We calculated density and lattice parameter a for 10 crystals of space group I-42d that contain phosphorus. The method was LDA, and the program was GPAW.

| crystal | density (g/cm³) | a (Å) |
|---|---|---|
| CuPN2 | 5.5 | 4.3755 |
| NaPN2 | 3.2 | 4.9251 |
| ZnSiP2 | 3.5 | 5.3049 |
| BeSnP2 | 4.1 | 5.3317 |
| ZnGeP2 | 4.3 | 5.3754 |
| GaAlP2 | 3.3 | 5.4356 |
| Ga2AsP | 4.8 | 5.5327 |
| MgSiP2 | 2.3 | 5.6799 |
| MgGeP2 | 3.1 | 5.7166 |
| In2AsP | 5.4 | 5.9141 |

The highest density belongs to CuPN2. The lowest belongs to MgSiP2. No clear pattern links the lattice parameter a to the density in this set.